# Calculated band gaps, crystals that contain fluorine

For 6 crystals that contain fluorine I ran PBE0 calculations in Quantum ESPRESSO. The table gives the resulting band gaps. I relaxed all crystal structures with r2SCAN+D3(BJ) before these calculations. The mean atomic mass follows from the formula alone. Calculations of this kind do not show whether all of these crystals can be made. Some exist only on paper.

```
crystal,band gap (eV),mean atomic mass (u)
K2CdCl2F2 (P4/mmm),5.553,42.8
Cs2CdCl2F2 (P4/mmm),5.543,69.6
Rb2CdCl2F2 (P4/mmm),5.526,56.0
Na2CdCl2F2 (P4/mmm),5.194,38.2
TiCl2F2 (Cmmm),3.309,31.4
MgCu2F12 (P-4m2),2.331,25.3
```

The band gap is largest for K2CdCl2F2, with 5.553 eV, and smallest for MgCu2F12, with 2.331 eV. Where the band gap is larger, the mean atomic mass is mostly higher as well. One exception: K2CdCl2F2 has a larger band gap than Cs2CdCl2F2, 5.553 eV against 5.543 eV, but its mean atomic mass is lower, 42.8 u against 69.6 u. Along Na2CdCl2F2 5.194 eV, K2CdCl2F2 5.553 eV, Rb2CdCl2F2 5.526 eV, Cs2CdCl2F2 5.543 eV, where only one element changes down its group, the band gap changes direction.